Change in volume per atom and distance to the site's neighbours of lutetium-doped crystals that contain oxygen

The table below lists change in volume per atom and distance to the site's neighbours for 10 lutetium-doped crystals that contain oxygen, calculated with r2SCAN in the unnamed code.

| crystal | crystal structure | defect | change in volume (%) | mean distance to neighbours (Å) |
|---|---|---|---|---|
| VO2 | P4_2/mnm | Lu-doped, cell of 24 atoms | 4.635 | 2.156 |
| MgO2 | Pa-3 | Lu-doped, cell of 48 atoms | 2.498 | 2.199 |
| ScSbO4 | I-4 | Lu-doped, cell of 48 atoms | 1.376 | 2.062 |
| ZrSiO4 | I4_1/amd | Lu-doped, cell of 48 atoms | 1.010 | 2.281 |
| Sr2ScBiO6 | R-3 | Lu-doped, cell of 40 atoms | 0.707 | 2.288 |
| HfNb3O6 | R-3 | Lu-doped, cell of 40 atoms | 0.622 | 2.185 |
| Ce2YO3 | P-3m1 | Lu-doped, cell of 24 atoms | -0.598 | 2.276 |
| YTaO4 | C2/c | Lu-doped, cell of 24 atoms | -0.884 | 2.333 |
| SrTiO3 | I4/mcm | Lu-doped, cell of 40 atoms | -1.118 | 2.663 |
| SrCu2O3 | Pmmn | Lu-doped, cell of 48 atoms | -1.863 | 2.402 |

Lu-doped VO2 has the largest change in volume per atom, 4.635 %, and Lu-doped SrCu2O3 the smallest, -1.863 %. In most pairs of crystals, the one with the larger distance to the site's neighbours has the smaller change in volume per atom. Compare Lu-doped ZrSiO4 and Lu-doped HfNb3O6: Lu-doped ZrSiO4 has the larger distance to the site's neighbours (2.281 Å, 2.185 Å), yet its change in volume per atom of 1.010 % is larger than that of Lu-doped HfNb3O6, 0.622 %. Lu-doped Sr2ScBiO6 and Lu-doped Ce2YO3 also break the tendency. Lu-doped Sr2ScBiO6 has the larger distance to the site's neighbours of the two, 2.288 Å against 2.276 Å, but its change in volume per atom of 0.707 % is larger than the -0.598 % of Lu-doped Ce2YO3.